## A table of mean nearest-neighbour distance and band gap for crystals that contain caesium

The following table gives calculated values for the mean nearest-neighbour distance and band gap of 9 crystals that contain caesium. The calculations were carried out in VASP 6.6.1 with PBE. Unlike the other columns, the mean atomic mass does not come from the calculations but from the formula of each crystal.

```
crystal              mean atomic mass (u)  mean nearest-neighbour distance (Å)  band gap (eV)
CsCrP2Te7 (C2)                     103.64                                2.666            0.3
Cs2AgAuI3Cl3 (Fmm2)                105.77                                2.804            0.9
CsAuSe (Cmcm)                      136.28                                2.864            1.7
CsFeTe2 (C2/c)                     110.99                                2.888            0.3
Cs2NbAsP (Immm)                     92.92                                2.904            0.0
Cs4TeSe5 (Cm)                      105.41                                2.961            0.8
CsRbLu2Se4 (P-1)                   110.53                                3.010            2.0
Cs3KAg2As2 (Pm)                    100.43                                3.128            0.9
Cs4SnPCl3 (P-6m2)                   87.52                                3.324            0.0
```

A similar mean atomic mass does not imply a similar band gap, as CsFeTe2 (110.99 u, 0.3 eV) and CsRbLu2Se4 (110.53 u, 2.0 eV) show. There is a general tendency for the band gap to be larger where the mean atomic mass is higher. The trend does not hold for CsFeTe2 and Cs3KAg2As2. Although the mean atomic mass of CsFeTe2 is higher (110.99 u compared with 100.43 u), its band gap of 0.3 eV is smaller than the 0.9 eV of Cs3KAg2As2. It is useful to divide the table into two groups. For the 3 crystals that contain selenium, the mean band gap is 1.5 eV. For the other crystals it is 0.4 eV. It is worth knowing that PBE usually gives band gaps smaller than those found in measurements. Calculations of this kind do not tell us whether all of these crystals can actually be made. Some of them exist only on paper.